Table of elastic constant C44, band gap, longitudinal speed of sound and elastic constant C12 for crystals that contain lead

Using tblite 0.8.0 with GFN1-xTB, we calculated the elastic constant C44, band gap, longitudinal speed of sound and elastic constant C12 of 10 crystals that contain lead. The table summarises these values.

```
crystal    structure  C44 (GPa)  band gap (eV)  longitudinal speed of sound (km/s)  C12 (GPa)
Si4Ge5Pb       I-4m2         36          0.187                                4.90       36.3
Ge11Pb          P3m1         23          0.000                                4.23       50.5
Ge15Pb          P3m1         25          0.000                                4.36       50.8
Si4PbC5        I-4m2        140          1.952                                8.10       51.5
Si3Ge3PbC       P3m1         27          0.000                                5.12       59.0
Ge5PbC6         P3m1         79          1.846                                6.41       90.3
Si5PbN8         R-3m        153          1.756                                8.66       97.3
Si4PbC5          I-4        154          2.242                                8.13      105.5
Si7PbC8        F-43m        156          1.835                                8.99      135.6
Si5PbN8          I-4         97          2.324                                7.75      145.2
```

Averaged over the 5 crystals that contain germanium, the band gap is 0.407 eV, compared with 2.022 eV for the remaining crystals. Crystals with a higher elastic constant C44 mostly have a larger band gap as well, although this is a tendency rather than a strict rule. An exception appears with Si7PbC8 and Si5PbN8 (I-4). The band gap of Si7PbC8 is smaller (1.835 eV, against 2.324 eV for Si5PbN8 (I-4)), even though Si7PbC8 has the higher elastic constant C44 (156 GPa, against 97 GPa).